Calculated work function, mean nearest-neighbour distance and surface energy of films with (10-10) faces

The table below lists the work function, mean nearest-neighbour distance and surface energy of 11 films with (10-10) faces. I calculated all values with PBEsol in VASP 6.6.1.

```
crystal          crystal structure    film  work function (eV)  mean nearest-neighbour distance (Å)  surface energy (J/m²)
MoB2(10-10)               P6_3/mmc   5.0 Å                 4.6                               1.8153                  2.795
Mg5Pb(10-10)                 P-62m   4.8 Å                 3.6                               3.1176                  0.787
CuBi(10-10)              NiAs type  15.0 Å                 4.1                               2.6352                  0.615
InAuO2(10-10)                 R-3m   4.8 Å                 5.6                               2.0207                  1.374
Ni(10-10)                      hcp   4.2 Å                 5.1                               2.3843                  2.339
PdTe2(10-10)             CdI2 type   7.0 Å                 4.8                               2.6313                  0.461
NiAs(10-10)              NiAs type  12.5 Å                 4.9                               2.3753                  1.025
Ni2RuSi6(10-10)              P-3m1   6.7 Å                 4.8                               2.3036                  1.625
InBi(10-10)              NiAs type   3.6 Å                 4.4                               3.0237                  0.391
MgScPtSi(10-10)             P6_3mc  11.2 Å                 3.3                               2.5570                  1.500
RhPb(10-10)                 P6/mmm  11.4 Å                 4.2                               2.7297                  1.231
```

As a rule, where the mean nearest-neighbour distance is larger, the surface energy is lower. There are exceptions, such as Ni(10-10) and InAuO2(10-10): Ni(10-10) has the larger mean nearest-neighbour distance (2.3843 Å against 2.0207 Å), yet its surface energy is higher (2.339 J/m² against 1.374 J/m²). The same happens with Mg5Pb(10-10) and PdTe2(10-10). Although the mean nearest-neighbour distance of Mg5Pb(10-10) is larger than that of PdTe2(10-10) (3.1176 Å and 2.6313 Å), the surface energy of Mg5Pb(10-10) is higher: 0.787 J/m² compared with 0.461 J/m². Compare Ni(10-10) and NiAs(10-10): almost equal in mean nearest-neighbour distance, at 2.3843 Å and 2.3753 Å, yet far apart in surface energy, at 2.339 J/m² and 1.025 J/m².